**Crystals of space group P4/mmm: mean nearest-neighbour distance and density**

The table below lists the mean nearest-neighbour distance and density of 16 crystals of space group P4/mmm, which we calculate with MEAM in LAMMPS. The mean atomic mass is given by the formula and is not a calculated result.

| crystal | mean nearest-neighbour distance (Å) | mean atomic mass (u) | density (g/cm³) |
|---|---|---|---|
| CoPt | 2.665 | 127 | 15.62 |
| CoPd | 2.631 | 83 | 10.63 |
| FePd | 2.662 | 81 | 9.87 |
| Ni3Pd | 2.527 | 71 | 9.74 |
| CoCu3 | 2.547 | 62 | 8.85 |
| CoCu | 2.534 | 61 | 8.73 |
| Co7Cu | 2.498 | 60 | 8.82 |
| CoNi | 2.497 | 59 | 8.87 |
| MnCo7 | 2.434 | 58 | 8.73 |
| FeCo3 | 2.488 | 58 | 8.54 |
| MnFeCoNi5 | 2.496 | 58 | 8.52 |
| MnFeNi6 | 2.508 | 58 | 8.53 |
| MnNi3 | 2.496 | 58 | 8.49 |
| MnFe3Co2 | 2.475 | 57 | 8.01 |
| Fe13Co3 | 2.470 | 56 | 8.04 |
| MnFe3 | 2.489 | 56 | 7.78 |

In most cases, a crystal with a higher mean atomic mass also has a higher density. Compared with CoNi, CoCu has a higher mean atomic mass, 61 u against 59 u, but a density that is lower, 8.73 g/cm³ against 8.87 g/cm³. The series CoNi 8.87 g/cm³, CoPd 10.63 g/cm³, CoPt 15.62 g/cm³ differs only in one element, taken from successive rows of one group, and the density rises throughout.